This table holds calculated band gaps for 6 crystals of space group P4mm. The calculations used HSE06 and were run in the unnamed code. For the structures, I used the result of a relaxation with PBE done before these runs. I did not calculate the mean atomic mass. It comes directly from the chemical formula. These results say nothing about whether every crystal here can be made. Some are known only from calculations.

| crystal | band gap (eV) | mean atomic mass (u) |
|---|---|---|
| Zr2Ge2SO | 0.00 | 62.63 |
| Zr2Ge2SeO | 0.00 | 70.45 |
| Zr2Ge2TeO | 0.00 | 78.55 |
| ZrTi2Pb3O9 | 3.14 | 63.50 |
| BaTiO3 | 3.29 | 46.64 |
| SrCaTi2O6 | 3.34 | 31.94 |

A pair with almost equal mean atomic mass is Zr2Ge2SO and ZrTi2Pb3O9, at 62.63 u and 63.50 u. Their band gap differs clearly, at 0.00 eV and 3.14 eV. The mean atomic mass and the band gap tend to move in opposite directions in this set.

ZrTi2Pb3O9 does not follow this: its mean atomic mass is higher than that of Zr2Ge2SO (63.50 u against 62.63 u), yet its band gap is larger (3.14 eV against 0.00 eV). The 3 crystals that contain germanium have a mean band gap of 0.00 eV, the others a mean of 3.26 eV.